This brief records the lattice parameter a and Poisson's ratio calculated for 13 crystals of space group P-62m that contain silicon. All values came from SevenNet-0 calculations run in SevenNet 0.13.0.

| crystal | a (Å) | Poisson's ratio |
|---|---|---|
| Ag6Si2B | 7.77 | 0.462 |
| V10Si3Sn3 | 7.39 | 0.350 |
| TiMoSi | 7.01 | 0.370 |
| Ru6Si2B | 6.76 | 0.461 |
| CaCuSi | 6.65 | 0.328 |
| HfRhSi | 6.62 | 0.389 |
| Ni6Si2Ge | 6.44 | 0.391 |
| Zr3Co3Si2Ge | 6.33 | 0.344 |
| Hf3Co3Si2Ge | 6.30 | 0.355 |
| ZnCuSi | 6.28 | 0.467 |
| Ti3Co3Si2Ge | 6.04 | 0.363 |
| LiCuSi | 6.04 | 0.364 |
| Co3W3Si2Ge | 5.94 | 0.406 |

Across the table, the Poisson's ratio ranged from 0.328 for CaCuSi to 0.467 for ZnCuSi. Sorting by the Poisson's ratio did not bring the lattice parameter a into any clear order here. The series Ti3Co3Si2Ge 0.363, Zr3Co3Si2Ge 0.344, Hf3Co3Si2Ge 0.355 differed in one element only, taken down a group, yet the Poisson's ratio went up at some steps and down at others.